# Ionisation energy, band gap and electron affinity for a set of sheets that contain sulfur

This table holds 9 sheets that contain sulfur. For each one it gives the ionisation energy, band gap and electron affinity, as calculated with LDA in GPAW 26.7.0. The crystal structures were relaxed beforehand with PBE+D3(BJ).

| crystal | form | ionisation energy (eV) | band gap (eV) | electron affinity (eV) |
|---|---|---|---|---|
| SnS2 | parallel, S over Sn | 6.78 | 1.2 | 5.579 |
| Hf2TiS6 | single layer | 6.28 | 0.4 | 5.851 |
| ZrSnS4 | 2 layers | 6.71 | 0.0 | 6.649 |
| Sb2S3 | 3 layers | 5.78 | 0.3 | 5.481 |
| PtS2 | turned 180°, S over S | 6.27 | 1.3 | 4.998 |
| W3MoS8 | single layer | 6.00 | 1.8 | 4.189 |
| ZrHf3S8 | 2 layers | 6.50 | 0.9 | 5.642 |
| Sb2SeSI2 | 2 layers | 5.97 | 1.3 | 4.646 |
| Bi2S3 | parallel, S over a deeper S | 6.24 | 0.6 | 5.646 |

The band gap is largest for W3MoS8 (1.8 eV) and smallest for ZrSnS4 (0.0 eV). The band gap and the electron affinity tend to move in opposite ways. A larger band gap usually comes with a smaller electron affinity. Among the departures from this tendency is ZrHf3S8. Its band gap of 0.9 eV exceeds the 0.3 eV of Sb2S3, whereas its electron affinity (5.642 eV) is larger than the 5.481 eV found for Sb2S3.